### Calculated band gaps of crystals that contain gallium

Listed below are 10 crystals that contain gallium together with their band gaps. These values were obtained from calculations with LAK performed in VASP. The atomic positions and cell shapes were taken from an earlier relaxation with PBE. Values of the mean atomic mass were taken from the chemical formula and did not come from the calculations.

| crystal | structure | band gap (eV) | mean atomic mass (u) |
|---|---|---|---|
| Al2Ga2As3P | R3m | 1.789 | 56.14 |
| GaInCu2O4 | P2/m | 0.861 | 46.95 |
| GaIn2SbAs2 | P3m1 | 0.000 | 95.16 |
| CaGa2P2 | R-3m | 0.624 | 48.29 |
| GaAlP2 | P3m1 | 2.245 | 39.66 |
| EuGa4 | I4/mmm | 0.000 | 86.17 |
| Ga2Sb3AsP4 | R3m | 0.000 | 70.35 |
| Ga3AlN4 | Pm | 3.048 | 36.52 |
| Ga5Sb2PN2 | Cm | 0.000 | 65.11 |
| Sc2AlGaIn2N6 | Pmm2 | 2.245 | 41.69 |

Among the crystals in the table, 4 contain aluminium. Their mean band gap was 2.332 eV, while that of the others was 0.247 eV. Crystals with a higher mean atomic mass generally had a smaller band gap. An exception to this tendency was Al2Ga2As3P: its mean atomic mass was higher than that of GaInCu2O4 (56.14 u against 46.95 u), yet its band gap was larger (1.789 eV against 0.861 eV).